The table below collects the calculated band gaps of 18 crystals that contain antimony, obtained with LAK in VASP. The structures used here had been relaxed beforehand with PBEsol. As for the mean atomic mass, it follows from the formula and involves no calculation.

```
crystal        structure  band gap (eV)  mean atomic mass (u)
Hg4Sb               R-3m          0.000                184.82
GeBiSbTe4          I-4m2          0.000                130.54
BiSbTe2S              Cm          0.000                123.60
LaAgSb2           P4/nmm          0.000                122.58
InSb         zinc blende          0.377                118.29
Au6SbAsS6             R3          1.519                112.20
AlGa3Bi2SbP           Cm          0.190                100.86
Ga2In2Sb3P           R3m          0.000                 95.67
Ga2InSb2As          Imm2          0.250                 95.45
Ga2InSb2P          I-4m2          0.600                 88.13
Al2Ga3Sb5            R3m          0.874                 87.19
GaInSbP             P3m1          0.000                 84.32
ScSb           rock salt          0.000                 83.36
Al5GaSb6              Pm          1.374                 77.93
Sb2O3               Pccn          2.441                 58.30
Al4SbAs2P             Cm          1.473                 51.31
Al3SbP2             Imm2          1.258                 44.11
Na3SbO3            I-43m          3.420                 34.10
```

Broadly, the mean atomic mass and the band gap move in opposite directions, with some exceptions. For Au6SbAsS6, the mean atomic mass of 112.20 u exceeds the 83.36 u of ScSb, yet its band gap is larger, 1.519 eV against 0.000 eV, contrary to the trend.